### Computed maximum atomic spin moment and band gap on the k-point mesh for a set of crystals that contain tellurium

Calculations with r2SCAN in VASP supply the maximum atomic spin moment and band gap on the k-point mesh of the 11 crystals that contain tellurium gathered in the following table. The crystal structures had been relaxed with PBE+U before these calculations. Zero stands for any gap under 0.1 eV. The mean atomic mass is given by the chemical formula alone and was not calculated.

```
crystal      structure  max. spin moment of an atom (μB)  gap on the k-point mesh (eV)  mean atomic mass (u)
Li4Ni3TeO8        R-3m                               1.6                           0.9                  28.7
Li2Mn3TeO8      P6_3mc                               4.0                           0.2                  31.0
Na3Fe3TeO8        C2/m                               4.0                           0.0                  32.8
Cr2TeO6       P4_2/mnm                               2.8                           1.7                  36.4
Sr4Cr6TeO16         C2                               2.8                           0.6                  38.7
YFeTeO6          P-31c                               4.2                           1.6                  40.9
V2Cu2TeO6         C2/m                               1.9                           0.0                  41.1
K2CoTe2O6         C2/m                               2.7                           1.8                  44.4
Sr2NiTeO6         I4/m                               1.7                           2.0                  45.8
Co2Te3O8          C2/c                               2.7                           1.9                  48.4
CsCrTe2O6       P6_3mc                               2.9                           2.3                  53.6
```

As a rule, the mean atomic mass tends to be higher where the band gap on the k-point mesh is larger. An exception appears with Li4Ni3TeO8 and V2Cu2TeO6. Although Li4Ni3TeO8 has the larger band gap on the k-point mesh (0.9 eV against 0.0 eV), its mean atomic mass of 28.7 u is lower than the 41.1 u of V2Cu2TeO6.